Calculated net spin moments per atom of crystals that contain strontium

For 10 crystals that contain strontium, the table gives the net spin moments per atom. These are calculated values, obtained with r2SCAN in VASP. The crystal structures were relaxed beforehand with PBE+U, a different method from the one used for the values here. Unlike the other columns, the mean atomic mass comes from the formula alone and needs no calculation.

| crystal | structure | mean atomic mass (u) | net moment per atom (μB) |
|---|---|---|---|
| SrFe2Si2O8 | P-3 | 29 | 0.000 |
| Sr2Mn3CuO6 | Fmmm | 42 | 0.833 |
| Sr2Y2Fe4O11 | Cmmm | 40 | 0.003 |
| Sr2MnPt2O7 | P-42_1m | 61 | 0.250 |
| SrCrSbO4 | Pnma | 46 | 0.429 |
| Sr2VO3F | P4/nmm | 42 | 0.286 |
| Sr2NiOsO6 | I4/m | 52 | 0.400 |
| Sr4Fe6MoO16 | Fmm2 | 38 | 0.000 |
| Sr2FeNiO5 | Fmm2 | 41 | 0.000 |
| SrVAgF6 | P-31c | 40 | 0.222 |

Among these crystals, 4 contain iron. Their mean net spin moment per atom is 0.001 μB, while the rest have a mean net spin moment per atom of 0.403 μB. As a rough rule in this set, the larger the net spin moment per atom, the higher the mean atomic mass, with some pairs breaking the pattern. Compare Sr2Mn3CuO6 with Sr2MnPt2O7. The net spin moment per atom is 0.833 μB for Sr2Mn3CuO6 and 0.250 μB for Sr2MnPt2O7, so Sr2Mn3CuO6 has the larger net spin moment per atom. Even so, its mean atomic mass is lower: 42 u against 61 u.